Crystals that contain titanium and their calculated densities of states near the Fermi level

The table below lists the densities of states near the Fermi level of 9 crystals that contain titanium, calculated with WC in Quantum ESPRESSO 7.5. The crystal structures used in these calculations had previously been relaxed with r2SCAN. Whereas the other quantities were calculated, the mean atomic mass is fixed by the chemical formula.

```
crystal     structure  DOS within 0.2 eV of the Fermi level (states/eV per atom)  mean atomic mass (u)
HfTiBr6         Fm-3m                                                       0.61                  88.2
TiCoSiGe       Pmn2_1                                                       0.55                  51.9
ZrTiSi2          Pmmm                                                       0.52                  48.8
Zr2TiPtSi4         Pm                                                       0.48                  67.2
ZrTi2Nb2N5        R3m                                                       0.44                  44.3
ZrTi2N3          Immm                                                       0.42                  38.2
TiTaVC3          Imm2                                                       0.39                  52.6
ZrTi3NbN5        I4mm                                                       0.38                  39.8
ZrTiN2          P-6m2                                                       0.29                  41.8
```

In most cases, a higher mean atomic mass is accompanied by a higher density of states near the Fermi level. The tendency does not hold for Zr2TiPtSi4 and TiCoSiGe. The mean atomic mass is 67.2 u for Zr2TiPtSi4 and 51.9 u for TiCoSiGe, but the density of states near the Fermi level of Zr2TiPtSi4, 0.48 states/eV per atom, is lower than the 0.55 states/eV per atom of TiCoSiGe. With values of 51.9 u and 52.6 u, TiCoSiGe and TiTaVC3 are nearly alike in mean atomic mass, whereas their density of states near the Fermi level of 0.55 states/eV per atom and 0.39 states/eV per atom sets them clearly apart. The 4 crystals that contain nitrogen have a mean density of states near the Fermi level of 0.38 states/eV per atom, against 0.51 states/eV per atom for the remaining crystals. The highest density of states near the Fermi level in the table belongs to HfTiBr6, at 0.61 states/eV per atom, while the lowest is that of ZrTiN2, at 0.29 states/eV per atom.